**Crystals of space group R3m: band gap and net spin moment per atom**

This table gives 7 crystals of space group R3m and their band gap and net spin moment per atom. All values come from r2SCAN calculations run in GPAW 26.7.0. The crystal structures had been relaxed with PBEsol before these calculations.

| crystal | band gap (eV) | net moment per atom (μB) |
|---|---|---|
| CoO | 0.535 | 0.00 |
| KTiPBr | 0.000 | 0.25 |
| KTiPI | 0.000 | 0.25 |
| CsMnCl3 | 2.897 | 0.33 |
| CrCuS2 | 0.558 | 0.75 |
| MnZnS2 | 1.012 | 1.25 |
| MnCdS2 | 0.934 | 1.25 |

The table holds 3 crystals that contain sulfur. The mean net spin moment per atom is 1.08 μB for these and 0.21 μB for the rest. Most crystals with a larger band gap also show a larger net spin moment per atom. The tendency does not hold for CsMnCl3 and MnCdS2. The band gap of CsMnCl3 is larger: 2.897 eV against 0.934 eV. But its net spin moment per atom is smaller: 0.33 μB against 1.25 μB.